## Values of lattice thermal conductivity at 300 K and volume per atom for crystals of three elements

Below are 11 crystals of three elements with their lattice thermal conductivity at 300 K and volume per atom. The values come from calculations with rev-vdW-DF2, run in VASP.

| crystal | structure | lattice thermal conductivity at 300 K (W/(m K)) | volume per atom (Å³) |
|---|---|---|---|
| SbTeCl | P6_3mc | 2.2 | 31.17 |
| BiTeCl | P6_3mc | 2.3 | 33.00 |
| BiSCl | P6_3mc | 2.5 | 28.01 |
| BiSeCl | P6_3mc | 2.7 | 29.75 |
| LaTeCl | P6_3mc | 2.8 | 33.22 |
| In2SeS | R3m | 7.5 | 28.16 |
| Zr2HfS6 | P-31m | 7.7 | 22.24 |
| ZrHf2S6 | P-31m | 8.4 | 22.09 |
| Ga2SeS | R3m | 15.3 | 23.27 |
| Al2SeS | R3m | 20.7 | 23.37 |
| WTeS | R3m | 28.2 | 21.41 |

Of these crystals, WTeS has the highest lattice thermal conductivity at 300 K, at 28.2 W/(m K). SbTeCl has the lowest lattice thermal conductivity at 300 K, at 2.2 W/(m K). In general, the higher the lattice thermal conductivity at 300 K, the smaller the volume per atom. LaTeCl and SbTeCl go against this. The lattice thermal conductivity at 300 K of LaTeCl is higher, 2.8 W/(m K) against 2.2 W/(m K). Yet its volume per atom is larger, 33.22 Å³ against 31.17 Å³. Al2SeS against Zr2HfS6 is a further exception. For Al2SeS the lattice thermal conductivity at 300 K is 20.7 W/(m K), for Zr2HfS6 it is 7.7 W/(m K), so Al2SeS has the higher lattice thermal conductivity at 300 K. The volume per atom of Al2SeS is 23.37 Å³, which is larger than 22.24 Å³. Going down the group in Al2SeS 20.7 W/(m K), Ga2SeS 15.3 W/(m K), In2SeS 7.5 W/(m K), the lattice thermal conductivity at 300 K falls at each step. The table can be split by whether the crystals contain chlorine. The 5 that do have a mean lattice thermal conductivity at 300 K of 2.5 W/(m K). The others have a mean of 14.6 W/(m K).